## Crystals that contain iodine: band gaps

This section reports the band gaps of 9 crystals that contain iodine. The values were computed at the r2SCAN level using GPAW. The crystal structures had been relaxed with PBE+D3(BJ) before these calculations. Mean atomic masses are taken from the formula of each crystal.

\begin{tabular}{lrr}
\hline
crystal & mean atomic mass (u) & band gap (eV) \\
\hline
ScNbP2I2 (Pm) & 75.60 & 0.74 \\
Ti2As3P2I3 (Cm) & 76.31 & 0.00 \\
TaBi2SbI2 (P-6m2) & 162.41 & 0.00 \\
HfSnP2I2 (Pm) & 102.16 & 0.00 \\
Mg2PI (R3m) & 51.62 & 1.69 \\
BaI2 (CdI2 type) & 130.38 & 3.84 \\
BaI2 (Pnma) & 130.38 & 3.72 \\
AuBiAsI (R3m) & 151.94 & 0.28 \\
BaI2 (P-62m) & 130.38 & 3.37 \\
\hline
\end{tabular}

The band gap and the mean atomic mass appear to vary independently of each other within this set. Averaged over the 3 crystals that contain barium, the band gap is 3.64 eV. The remaining crystals average 0.45 eV.